**Summary of minimum direct gaps for crystals that contain selenium**

For 7 crystals that contain selenium we calculated the minimum direct gaps with TASK in GPAW. The values are set out in the following table. Before these calculations, all structures had been relaxed using PBEsol. Mean atomic masses are taken from the formulae rather than from the calculations.

| crystal | structure | mean atomic mass (u) | minimum direct gap (eV) |
|---|---|---|---|
| ZnSe | zinc blende | 72 | 2.936 |
| ZrSe2 | P4_2/nmc | 83 | 1.255 |
| ZrHfSe4 | P-4m2 | 98 | 1.375 |
| Cd2HgTe2Se | I-4m2 | 127 | 1.055 |
| RuSe2 | Pnnm | 86 | 1.391 |
| HgCdSe2 | Pmn2_1 | 118 | 0.869 |
| CaSe | rock salt | 60 | 4.310 |

For minimum direct gap, the extremes are CaSe at 4.310 eV and HgCdSe2 at 0.869 eV, the former being the largest and the latter the smallest in the table. A higher mean atomic mass tends to go with a smaller minimum direct gap, although not in every case. ZrHfSe4 and ZrSe2 are an exception: the mean atomic mass of ZrHfSe4 is higher (98 u against 83 u), but its minimum direct gap of 1.375 eV is larger than that of ZrSe2 (1.255 eV).